## Shear modulus, volume per atom and band gap for a set of crystals of space group Fm-3m

For 13 crystals of space group Fm-3m we computed the shear modulus, volume per atom and band gap at the PBE level in CP2K 2026.2. The results are given in the following table. The mean atomic mass in the table comes straight from the formula, not from the calculations.

```json
[
  {"crystal": "SrCaTi2O6", "shear modulus (GPa)": 107.9, "volume per atom (Å³)": 12.051, "band gap (eV)": 1.79, "mean atomic mass (u)": 31.9},
  {"crystal": "K2NbSbO6", "shear modulus (GPa)": 109.0, "volume per atom (Å³)": 13.293, "band gap (eV)": 1.38, "mean atomic mass (u)": 38.9},
  {"crystal": "Li3Bi", "shear modulus (GPa)": 21.2, "volume per atom (Å³)": 19.508, "band gap (eV)": 0.24, "mean atomic mass (u)": 57.4},
  {"crystal": "Ba2TiTaO6", "shear modulus (GPa)": 100.5, "volume per atom (Å³)": 13.643, "band gap (eV)": 0.00, "mean atomic mass (u)": 59.9},
  {"crystal": "TiSnPb2O6", "shear modulus (GPa)": 61.0, "volume per atom (Å³)": 13.459, "band gap (eV)": 2.31, "mean atomic mass (u)": 67.7},
  {"crystal": "BaSrHf2O6", "shear modulus (GPa)": 103.5, "volume per atom (Å³)": 14.421, "band gap (eV)": 3.65, "mean atomic mass (u)": 67.8},
  {"crystal": "Cs2CdHgF6", "shear modulus (GPa)": 18.9, "volume per atom (Å³)": 19.887, "band gap (eV)": 1.71, "mean atomic mass (u)": 69.3},
  {"crystal": "LiRePb2O6", "shear modulus (GPa)": 36.4, "volume per atom (Å³)": 12.930, "band gap (eV)": 1.38, "mean atomic mass (u)": 70.4},
  {"crystal": "ZrZn3", "shear modulus (GPa)": 25.9, "volume per atom (Å³)": 16.539, "band gap (eV)": 0.00, "mean atomic mass (u)": 71.8},
  {"crystal": "Rb2SeBr6", "shear modulus (GPa)": 5.5, "volume per atom (Å³)": 35.758, "band gap (eV)": 1.61, "mean atomic mass (u)": 81.0},
  {"crystal": "Sr6BiSbN2", "shear modulus (GPa)": 37.8, "volume per atom (Å³)": 28.854, "band gap (eV)": 0.19, "mean atomic mass (u)": 88.4},
  {"crystal": "NiW3", "shear modulus (GPa)": 48.9, "volume per atom (Å³)": 14.918, "band gap (eV)": 0.00, "mean atomic mass (u)": 152.6},
  {"crystal": "Ta3Nb", "shear modulus (GPa)": 62.4, "volume per atom (Å³)": 18.213, "band gap (eV)": 0.00, "mean atomic mass (u)": 158.9}
]
```

For the shear modulus, the range runs from 5.5 GPa for Rb2SeBr6 up to 109.0 GPa for K2NbSbO6. There is a tendency for a higher shear modulus to come with a smaller volume per atom, with some exceptions. One exception is BaSrHf2O6 compared with LiRePb2O6: BaSrHf2O6 has the higher shear modulus of the two (103.5 GPa against 36.4 GPa), yet its volume per atom is larger (14.421 Å³ against 12.930 Å³). Likewise, Sr6BiSbN2 has a higher shear modulus than Li3Bi (37.8 GPa vs. 21.2 GPa) but a volume per atom that is larger (28.854 Å³ vs. 19.508 Å³). On average, the shear modulus is 86.4 GPa for the 6 crystals that contain oxygen and 31.5 GPa for all others.

As usual with PBE, the calculated band gaps tend to fall below the measured values.